# Crystals of the Cu3Au type: calculated maximum atomic spin moment and lattice parameter a

Using VASP with r2SCAN, we computed the maximum atomic spin moment and lattice parameter a of 9 crystals of the Cu3Au type, and the table reports the results.

```
crystal  max. spin moment of an atom (μB)  a (Å)
VAg3                                 2.80   4.11
MnAg3                                4.35   4.09
CrRh3                                2.94   3.79
Fe3Pt                                3.05   3.74
Co3Au                                2.01   3.70
Mn3Si                                2.94   3.69
ScNi3                                0.30   3.68
Fe3Ge                                2.71   3.67
AlNi3                                0.33   3.53
```

The values of the lattice parameter a span a range between AlNi3, at 3.53 Å, and VAg3, at 4.11 Å. Crystals with a larger lattice parameter a tend to have a larger maximum atomic spin moment as well, although the trend is not strict. Compared with Fe3Pt, VAg3 has a larger lattice parameter a (4.11 Å versus 3.74 Å) but a maximum atomic spin moment that is smaller (2.80 μB versus 3.05 μB), contrary to the general tendency. Although the lattice parameter a of ScNi3 (3.68 Å) is close to that of Fe3Ge (3.67 Å), their maximum atomic spin moments differ clearly, at 0.30 μB and 2.71 μB.